**Sheets that contain selenium compared by ionisation energy and electron affinity**

The values in the following table, the ionisation energy and electron affinity of 10 sheets that contain selenium, were obtained from r2SCAN+rVV10 calculations in VASP 6.6.1. The geometries were taken from an earlier relaxation with rev-vdW-DF2, a method different from the one used here.

```
crystal            form  ionisation energy (eV)  electron affinity (eV)
Ge2SeS         3 layers                   4.901                   3.569
SnSe           3 layers                   4.566                   3.564
GeSe           2 layers                   4.699                   3.544
Sb2Se3     single layer                   5.388                   4.361
Sc2Ge2Se5      2 layers                   5.967                   4.924
Sn2SeS         2 layers                   4.513                   3.581
GeSnSe2        2 layers                   4.867                   4.003
PtSnSe4        2 layers                   5.967                   4.866
ZrSn2Se6   single layer                   6.213                   5.663
MnPSe3         2 layers                   5.112                   5.014
```

The largest electron affinity belongs to ZrSn2Se6 (5.663 eV) and the smallest to GeSe (3.544 eV). Crystals with a larger electron affinity tend to have a higher ionisation energy as well. Sn2SeS and GeSe provide a counterexample. The electron affinity of Sn2SeS is larger (3.581 eV against 3.544 eV), but the ionisation energy of Sn2SeS is lower (4.513 eV against 4.699 eV).